Calculated densities of states near the Fermi level of crystals that contain tungsten

We calculated the densities of states near the Fermi level for 14 crystals that contain tungsten and collected the results in the table below. The method was revPBE, and the program was SIESTA. We did not relax the structures in this step. They had already been relaxed with PBEsol. The column with the mean atomic mass was taken from the formulas, not from the calculations.

| crystal | structure | mean atomic mass (u) | DOS within 0.2 eV of the Fermi level (states/eV per atom) |
|---|---|---|---|
| TaAl5CuW | P4/mmm | 70 | 0.372 |
| Ti3WC4 | R-3m | 47 | 0.264 |
| Zr2VMn4W | R-3m | 80 | 0.625 |
| Al2W2BC | Amm2 | 74 | 0.335 |
| K2AgWBr6 | Fm-3m | 85 | 1.207 |
| Ta2W3CN4 | Amm2 | 98 | 0.327 |
| HfWTe8 | P422 | 138 | 0.273 |
| NbWC | Pmn2_1 | 96 | 0.438 |
| W2SiGe3 | Cm | 102 | 0.499 |
| AgPtW6 | Pm-3 | 176 | 0.842 |
| WP | WC type | 107 | 0.372 |
| In2W2BC | Amm2 | 103 | 0.454 |
| Ga2W2BC | Amm2 | 88 | 0.441 |
| VWC2 | Pmm2 | 65 | 0.726 |

In this set of crystals, the density of states near the Fermi level told us little about the mean atomic mass. We saw no clear pattern between them. In the series Al2W2BC 0.335 states/eV per atom, Ga2W2BC 0.441 states/eV per atom, In2W2BC 0.454 states/eV per atom, only one element changed, each time to the next one down the same group. Each step raised the density of states near the Fermi level. Of all the crystals, K2AgWBr6 had the highest density of states near the Fermi level (1.207 states/eV per atom), while Ti3WC4 had the lowest (0.264 states/eV per atom). We should add that not every crystal in this list is known to be makeable. Calculations like ours do not show this, and some of the crystals exist only on paper.